The table below covers 14 films with (10-10) faces. For each one it gives the density of states near the Fermi level and work function as I computed them with LDA in CP2K. For the structures I used PBE relaxations done in advance, with a different method from the one used here.

```
crystal          crystal structure    film  DOS within 0.2 eV of the Fermi level (states/eV per atom)  work function (eV)
Ti3CN2(10-10)                P-3m1  10.5 Å                                                        0.4               4.091
TiCoSi(10-10)                P-62m  20.9 Å                                                        0.9               4.009
Zr2CN(10-10)                  R-3m   3.8 Å                                                        0.4               2.979
Zr2CO(10-10)                  R-3m   5.7 Å                                                        0.6               4.147
TiAlC2(10-10)                 R-3m   3.6 Å                                                        0.4               4.226
CrGeTe2(10-10)               P-3m1   3.6 Å                                                        0.6               4.996
Al3Ni2(10-10)                P-3m1  10.5 Å                                                        0.4               4.644
ZrN(10-10)               NiAs type   5.5 Å                                                        0.4               3.665
TiO(10-10)                   P-62m   7.3 Å                                                        0.8               3.541
Sc2Pb(10-10)              P6_3/mmc  13.3 Å                                                        1.6               3.795
Ni(10-10)                      hcp   4.3 Å                                                        2.1               5.231
V3CN2(10-10)                 P-3m1   5.1 Å                                                        0.6               4.745
V2AlC(10-10)              P6_3/mmc  12.6 Å                                                        0.8               4.020
TiAl3Ni2(10-10)              P-3m1   7.2 Å                                                        0.9               4.328
```

Of all the entries, Ni(10-10) comes out with the largest work function (5.231 eV), while the smallest work function belongs to Zr2CN(10-10) (2.979 eV). As far as I can tell, the work function doesn't follow the density of states near the Fermi level here, in either direction. I get a mean work function of 3.597 eV for the 3 crystals that contain zirconium and 4.330 eV for all others.